Calculations with PET-MAD-S 1.6 in UPET give the maximum zone-centre phonon frequency without LO shift, mean nearest-neighbour distance and formation energy of the 10 crystals of two elements listed here.

```json
[
  {"crystal": "Ag3Sn", "structure": "Pmmn", "max. phonon at Γ, no LO shift (cm⁻¹)": 150.59, "mean nearest-neighbour distance (Å)": 2.958, "formation energy (eV/atom)": 0.026},
  {"crystal": "Ag3Sb", "structure": "Pmm2", "max. phonon at Γ, no LO shift (cm⁻¹)": 140.20, "mean nearest-neighbour distance (Å)": 2.915, "formation energy (eV/atom)": 0.116},
  {"crystal": "Au3Pt", "structure": "Cu3Au type", "max. phonon at Γ, no LO shift (cm⁻¹)": 145.91, "mean nearest-neighbour distance (Å)": 2.894, "formation energy (eV/atom)": 0.024},
  {"crystal": "In4Cu", "structure": "Ccce", "max. phonon at Γ, no LO shift (cm⁻¹)": 182.01, "mean nearest-neighbour distance (Å)": 2.711, "formation energy (eV/atom)": -0.022},
  {"crystal": "TiCu", "structure": "WC type", "max. phonon at Γ, no LO shift (cm⁻¹)": 267.01, "mean nearest-neighbour distance (Å)": 2.698, "formation energy (eV/atom)": 0.128},
  {"crystal": "Al3W", "structure": "I4/mmm", "max. phonon at Γ, no LO shift (cm⁻¹)": 390.17, "mean nearest-neighbour distance (Å)": 2.685, "formation energy (eV/atom)": -0.208},
  {"crystal": "NbGa3", "structure": "I4/mmm", "max. phonon at Γ, no LO shift (cm⁻¹)": 242.94, "mean nearest-neighbour distance (Å)": 2.682, "formation energy (eV/atom)": -0.348},
  {"crystal": "BeCu2", "structure": "cubic Laves", "max. phonon at Γ, no LO shift (cm⁻¹)": 438.44, "mean nearest-neighbour distance (Å)": 2.452, "formation energy (eV/atom)": 0.355},
  {"crystal": "SiGe", "structure": "P-6m2", "max. phonon at Γ, no LO shift (cm⁻¹)": 466.51, "mean nearest-neighbour distance (Å)": 2.380, "formation energy (eV/atom)": 0.019},
  {"crystal": "Ge3C", "structure": "C2/m", "max. phonon at Γ, no LO shift (cm⁻¹)": 983.34, "mean nearest-neighbour distance (Å)": 2.017, "formation energy (eV/atom)": 0.584}
]
```

Among these crystals, the mean nearest-neighbour distance is largest for Ag3Sn and smallest for Ge3C, at 2.958 Å and 2.017 Å respectively. The maximum zone-centre phonon frequency without LO shift and the mean nearest-neighbour distance broadly move in opposite directions: where the maximum zone-centre phonon frequency without LO shift is higher, the mean nearest-neighbour distance is mostly smaller. The trend does not hold everywhere. Compared with Ag3Sb, Ag3Sn has a higher maximum zone-centre phonon frequency without LO shift (150.59 cm⁻¹ against 140.20 cm⁻¹), but its mean nearest-neighbour distance is larger (2.958 Å against 2.915 Å).